### Calculated maximum gap near the Fermi level and maximum atomic spin moment of point defects in crystals that contain silicon

The values below are maximum gap near the Fermi level and maximum atomic spin moment of 14 point defects in crystals that contain silicon, computed with LDA as implemented in GPAW 26.7.0. Before these calculations, all structures had been relaxed with PBE.

```
crystal    crystal structure                                      defect  max. gap near the Fermi level (eV)  max. spin moment of an atom (μB)
Si                     I-43m                  Ga-doped, cell of 46 atoms                                 1.1                             0.065
Si3Ge3N8                P31c                  Sb-doped, cell of 28 atoms                                 1.4                             0.165
Mg2SiGeN4                 Pc                  Bi-doped, cell of 32 atoms                                 1.4                             0.113
ZrSi5N8                  I-4            N interstitial, cell of 29 atoms                                 1.6                             0.147
Si5GeN8                  I-4                   C-doped, cell of 28 atoms                                 2.2                             0.225
Ge2SiN4                I-42d                  Al-doped, cell of 28 atoms                                 2.4                             0.033
Hf2SiGeO8                I-4                  Ta-doped, cell of 24 atoms                                 3.3                             0.661
Si3N4                  I-43d                   B-doped, cell of 28 atoms                                 3.5                             0.038
Si3GeO8                   C2                                     6.25% N                                 3.6                             0.300
Si2GeO6                   C2                                     16.7% H                                 3.6                             0.208
ZrHfSi2O8              I-4m2                                       25% B                                 4.0                             0.133
SiGeO4                   I-4                   B-doped, cell of 30 atoms                                 4.1                             0.142
LuScSi2O7                 C2            F interstitial, cell of 34 atoms                                 4.5                             0.080
Al2SiO5                  P-1  Si vacancy (site 2 of 2), cell of 31 atoms                                 4.5                             0.547
```

No clear tendency links the maximum gap near the Fermi level of these crystals to their maximum atomic spin moment.